**Density, formation energy and volume per atom of crystals that contain titanium from calculation**

The table below lists the density, formation energy and volume per atom of 9 crystals that contain titanium, all of which were calculated with MACE-MPA-0 in MACE.

```
crystal              density (g/cm³)  formation energy (eV/atom)  volume per atom (Å³)
TiSi3O8 (C2/m)                   4.2                       −2.84                  8.62
ZrTiO2 (P321)                    6.0                       −2.46                 11.79
TiGe2O6 (I4/mmm)                 5.7                       −1.79                  9.29
HfTiRuN3 (P3m1)                  9.8                       −1.05                 10.43
TiNiSi (P4/nmm)                  5.6                       −0.80                 13.43
Ti3Nb3Al2C4 (P3m1)               5.5                       −0.71                 13.15
Ti4Pt4SnPb3 (P-43m)             11.3                       −0.58                 20.99
Hf2Ti5NbSi8 (Pmm2)               6.1                       −0.49                 15.60
NaTi2AsC (P4mm)                  3.4                       −0.39                 19.90
```

On the whole, the formation energy is higher where the volume per atom is larger, even if not every pair of crystals follows this pattern. Not all crystals follow the trend, as ZrTiO2 and TiGe2O6 show. The volume per atom is larger for ZrTiO2 (11.79 Å³ versus 9.29 Å³), but the formation energy of ZrTiO2, −2.46 eV/atom, is lower than that of TiGe2O6, −1.79 eV/atom. At the upper end of the formation energy values stands NaTi2AsC with −0.39 eV/atom, and at the lower end stands TiSi3O8 with −2.84 eV/atom. Averaged over the 3 crystals that contain oxygen, the formation energy comes to −2.36 eV/atom, compared with −0.67 eV/atom for the others.